# Table of net spin moments per atom: crystals of space group R3m

For 15 crystals of space group R3m, Quantum ESPRESSO calculations at the PBEsol level give the net spin moments per atom shown below. All crystal structures had first been relaxed with PBE. Mean atomic masses are fixed by the formulas and need no calculation.

```
crystal,net moment per atom (μB),mean atomic mass (u)
FeCo2Ni,1.605,58.10
FeCoNiPt,1.387,92.14
CrCdTe2,1.000,104.90
Fe2SbAsO6,0.990,40.44
LiFe6SiGe3,0.978,53.45
Mn2SbAsO6,0.800,40.26
CdCoO2,0.768,50.84
TiCrCN,0.464,31.47
Al2CoCu2,0.213,48.00
ZrRuPb2O6,0.200,70.27
ZrRuSn2O6,0.200,52.57
ZrRuSnPbO6,0.200,61.42
TaNb3Co8,0.199,77.59
GaInCuO4,0.143,44.58
CdCuO2,0.121,51.99
```

No clear link between mean atomic mass and net spin moment per atom appears here. Mean atomic mass barely separates LiFe6SiGe3 from ZrRuSn2O6 (53.45 u, 52.57 u). Net spin moment per atom does: 0.978 μB against 0.200 μB. Averaged over the 4 crystals that contain iron, the net spin moment per atom is 1.240 μB. Over the remaining crystals it is 0.392 μB.